Table contents: minimum direct gaps of 8 crystals that contain nitrogen, from TASK calculations performed with VASP 6.6.1. All structures had been relaxed with r2SCAN prior to these calculations. Mean atomic masses are derived from the formulae and do not result from the calculations.

\begin{tabular}{lrrr}
\hline
crystal & structure & minimum direct gap (eV) & mean atomic mass (u) \\
\hline
GaIn5N6 & P3m1 & 0.7 & 60.7 \\
B7As2N5 & I-4m2 & 0.8 & 21.1 \\
ScAlN2 & Pmmn & 1.8 & 25.0 \\
Mg2TaN3 & C2/m & 2.3 & 45.3 \\
MgTiN2 & P3m1 & 2.4 & 25.0 \\
GaN & zinc blende & 2.7 & 41.9 \\
Sc2Al2InN5 & C2/m & 2.9 & 32.9 \\
GaN & P4\_2/mnm & 3.0 & 41.9 \\
\hline
\end{tabular}

Within this table, minimum direct gap does not follow mean atomic mass in any evident way. The minimum direct gap ranges from 0.7 eV for GaIn5N6 to 3.0 eV for GaN (P4_2/mnm).